Collected here are 9 point defects in crystals that contain gallium together with their distance to the site's neighbours and change in volume per atom, as calculated in GPAW with PBEsol+D3(BJ).

<table>
<tr><th>crystal</th><th>crystal structure</th><th>defect</th><th>mean distance to neighbours (Å)</th><th>change in volume (%)</th></tr>
<tr><td>GaS</td><td>P6_3/mmc</td><td>6.25% Hg</td><td>2.51</td><td>0.46</td></tr>
<tr><td>GaP</td><td>I-4m2</td><td>25% Sn, +2.4% biaxial strain in the (001) plane</td><td>2.56</td><td>4.36</td></tr>
<tr><td>NaGaH4</td><td>Cmcm</td><td>Mg-doped, cell of 36 atoms</td><td>2.22</td><td>−2.25</td></tr>
<tr><td>AlGa2AsP2</td><td>P3m1</td><td>Si-doped, cell of 24 atoms</td><td>2.34</td><td>−0.81</td></tr>
<tr><td>AlGa3Sb4</td><td>P3m1</td><td>25% Sn</td><td>2.63</td><td>0.00</td></tr>
<tr><td>Ga2AsP</td><td>R3m</td><td>12.5% Si</td><td>2.34</td><td>−0.88</td></tr>
<tr><td>Al2Ga4As3P3</td><td>P3m1</td><td>Ge-doped, cell of 36 atoms</td><td>2.42</td><td>0.63</td></tr>
<tr><td>Ga2TeSe</td><td>R3m</td><td>25% Bi, −1.2% biaxial strain in the (0001) plane</td><td>2.68</td><td>0.24</td></tr>
<tr><td>Al2Ga3InP6</td><td>Pmm2</td><td>16.7% S</td><td>2.36</td><td>−0.01</td></tr>
</table>

Of the crystals in the table, Ga2TeSe with 25% Bi has the largest distance to the site's neighbours, at 2.68 Å, while Mg-doped NaGaH4 has the smallest, at 2.22 Å. The change in volume per atom and the distance to the site's neighbours largely go together: a larger change in volume per atom usually comes with a larger distance to the site's neighbours. Not every pair fits, however. Compared with AlGa3Sb4 with 25% Sn, Ge-doped Al2Ga4As3P3 has the larger change in volume per atom, 0.63 % against 0.00 %, and still its distance to the site's neighbours of 2.42 Å is smaller than the 2.63 Å of AlGa3Sb4 with 25% Sn.